## Density and volume per atom of crystals of three elements

Here are 10 crystals of three elements. The columns show density and volume per atom. These are calculated values. The method is RPBE, and the program is VASP. The mean atomic mass is not a calculated result. It follows from the formula.

\begin{tabular}{lrrrr}
\hline
crystal & structure & density (g/cm³) & mean atomic mass (u) & volume per atom (Å³) \\
\hline
ZrReH & P4/nmm & 11.4 & 92.81 & 13.49 \\
HfSiO4 & I4\_1/amd & 6.7 & 45.10 & 11.18 \\
BPO4 & I-4 & 2.6 & 17.63 & 11.36 \\
LaRuSi3 & I4mm & 5.8 & 64.85 & 18.50 \\
ZrSiO4 & I4\_1/amd & 4.4 & 30.55 & 11.41 \\
SrAuSi3 & I4mm & 6.1 & 73.77 & 20.17 \\
Sr3SnO & Pm-3m & 4.6 & 79.51 & 28.92 \\
TaSbSe & P4/mmm & 8.4 & 127.23 & 25.25 \\
LuNiC2 & Amm2 & 9.0 & 64.42 & 11.95 \\
CaPd2Ge2 & I4/mmm & 6.6 & 79.64 & 19.93 \\
\hline
\end{tabular}

Among these crystals, Sr3SnO has the largest volume per atom. HfSiO4 has the smallest one. There is a trend here. Where the volume per atom is larger, the mean atomic mass is mostly higher as well. Not every pair fits. SrAuSi3 has the larger volume per atom, 20.17 Å³ compared with 13.49 Å³ for ZrReH. Its mean atomic mass, 73.77 u, is lower than the 92.81 u of ZrReH.